Calculated Fermi velocity and volume per atom of crystals that contain antimony

Calculations with PBEsol in GPAW yielded the Fermi velocity and volume per atom of 11 crystals that contain antimony, which are listed below.

| crystal | mean Fermi velocity (×10⁵ m/s) | volume per atom (Å³) |
|---|---|---|
| LaSb (rock salt) | 5.2 | 33.5 |
| InSb (I-4m2) | 12.1 | 26.4 |
| CuSbTe2 (R-3m) | 8.8 | 24.5 |
| HgSiSb2 (P4/mmm) | 9.5 | 23.4 |
| MgAgSb (half-Heusler) | 7.2 | 22.5 |
| MnAuSb (half-Heusler) | 4.7 | 21.3 |
| LiMgSb (half-Heusler) | 5.7 | 21.0 |
| MgNiSb (half-Heusler) | 6.8 | 18.0 |
| VMnSbAs (P3m1) | 2.1 | 17.0 |
| Li2PdSb (F-43m) | 8.1 | 15.7 |
| Li2PtSb (F-43m) | 8.3 | 15.5 |

Of all entries, LaSb shows the largest volume per atom, 33.5 Å³, and Li2PtSb the smallest, 15.5 Å³. The Fermi velocity and the volume per atom appear to be unrelated in this table.